**Crystals that contain silicon: calculated product of resistivity and mean free path, Drude plasma energy, volume per atom and formation energy**

We report the product of resistivity and mean free path, Drude plasma energy, volume per atom and formation energy of 8 crystals that contain silicon, calculated at the r2SCAN level with the unnamed plane-wave code.

```
crystal            resistivity × mean free path (×10⁻¹⁶ Ω m²)  Drude plasma energy (eV)  volume per atom (Å³)  formation energy (eV/atom)
Pt3Si2 (P-3m1)                                          9.032                     7.343                16.022                       -0.54
TiTaSi2 (R-3m)                                         11.805                     4.555                16.633                       -0.28
W2Si3 (I4/mmm)                                          9.578                     5.380                13.667                       -0.06
WSi (CsCl type)                                         4.521                     8.187                13.995                        0.21
HfMoSi4 (P4/mmm)                                       15.642                     4.968                14.580                       -0.38
TiNbSi4 (F222)                                         20.854                     4.248                14.290                       -0.54
LuRu2Si2 (I4/mmm)                                      13.175                     4.695                16.116                       -0.93
BaMgSi3 (I-4m2)                                        20.943                     4.312                22.478                       -0.17
```

Crystals with a larger product of resistivity and mean free path tend to have a lower Drude plasma energy. The trend does not hold for HfMoSi4 and TiTaSi2. Although HfMoSi4 has the larger product of resistivity and mean free path (15.642 ×10⁻¹⁶ Ω m² versus 11.805 ×10⁻¹⁶ Ω m²), its Drude plasma energy of 4.968 eV is higher than the 4.555 eV of TiTaSi2. In this set, the product of resistivity and mean free path spans 4.521 ×10⁻¹⁶ Ω m² (WSi) to 20.943 ×10⁻¹⁶ Ω m² (BaMgSi3).